Computed maximum atomic spin moments of crystals that contain oxygen

For 9 crystals that contain oxygen, the table gives the maximum atomic spin moments calculated with r2SCAN in the unnamed code. All calculations start from structures relaxed with PBEsol. The mean atomic mass is not a calculated result but follows from the formula.

```
crystal	max. spin moment of an atom (μB)	mean atomic mass (u)
La2TiBiO6 (R3)	0.11	63.1
NiWO4 (P2/c)	1.63	51.1
Pr2TiZnO6 (Fm-3m)	1.98	49.1
Ba2MnCrO6 (P4/mmm)	2.67	47.8
SrCaRu2O6 (P4/nbm)	1.10	42.6
MgCoGeO4 (Imma)	2.43	31.4
LiNbCrO4 (P4_322)	2.68	30.8
MgNiO2 (R-3m)	1.64	28.7
Na6MnO4 (P6_3mc)	3.77	23.4
```

The table shows a tendency for a larger maximum atomic spin moment to go along with a lower mean atomic mass. Compared with MgNiO2, Ba2MnCrO6 has the larger maximum atomic spin moment (2.67 μB against 1.64 μB), yet its mean atomic mass, at 47.8 u against 28.7 u, is higher. Pr2TiZnO6 and SrCaRu2O6 also run against the trend. With 1.98 μB against 1.10 μB, Pr2TiZnO6 has the larger maximum atomic spin moment, but its mean atomic mass of 49.1 u is higher than the 42.6 u found for SrCaRu2O6. Calculations of this kind do not show whether all of these crystals can be made, and some of them exist only on paper.